Calculation of work function, surface energy and density of states near the Fermi level for films with (100) faces that contain phosphorus

For 16 films with (100) faces that contain phosphorus, the work function, surface energy and density of states near the Fermi level were calculated with PBEsol using GPAW 26.7.0, and the values are given below.

```
crystal        crystal structure    film  work function (eV)  surface energy (J/m²)  DOS within 0.2 eV of the Fermi level (states/eV per atom)
CsMnP(100)                P4/nmm   5.7 Å                2.18                   0.60                                                      0.593
BaNiAgP2(100)              I-4m2   6.2 Å                3.30                   0.65                                                      0.584
BaNi2AsP(100)               I4mm   7.9 Å                3.69                   0.86                                                      0.838
CaNi2P2(100)              I4/mmm   7.7 Å                3.94                   1.37                                                      0.499
CeRh2P2(100)              P4/nmm   6.2 Å                4.01                   1.49                                                      1.494
CeIr2P2(100)              P4/nmm   6.2 Å                4.04                   1.61                                                      1.513
YNi2P2(100)               I4/mmm   5.7 Å                4.08                   1.75                                                      0.592
WP2(100)                    C2/m  11.1 Å                4.72                   1.79                                                      0.432
NbAsP(100)                  C2/m  15.8 Å                3.75                   2.36                                                      0.314
WP(100)                     Pnma   8.5 Å                5.00                   2.53                                                      0.539
ZrVP(100)                   Pnma  13.1 Å                4.61                   2.60                                                      0.644
Ta2AsP(100)                 Imm2   6.7 Å                4.82                   2.67                                                      0.471
Nb2AsP(100)                 Imm2  10.1 Å                4.63                   2.69                                                      0.598
FeP(100)                    Pnma   5.1 Å                5.10                   2.76                                                      0.705
MnP(100)                    Pnma   5.1 Å                4.94                   2.84                                                      0.711
TaVP2(100)                  Imm2   6.4 Å                4.83                   2.92                                                      0.806
```

Crystals with a larger work function tend to have a higher surface energy as well. One exception is given by CeIr2P2(100), whose work function (4.04 eV) is larger than that of NbAsP(100) (3.75 eV) while its surface energy (1.61 J/m²) is lower than that of NbAsP(100) (2.36 J/m²).

Among the crystals, 4 contain nickel. Their mean surface energy is 1.16 J/m², against 2.24 J/m² for the remainder. For TaVP2(100) a surface energy of 2.92 J/m² was obtained, the highest in the set, and for CsMnP(100) one of 0.60 J/m², the lowest. The work function is nearly the same for BaNi2AsP(100) (3.69 eV) and NbAsP(100) (3.75 eV), but the surface energy differs clearly: 0.86 J/m² against 2.36 J/m².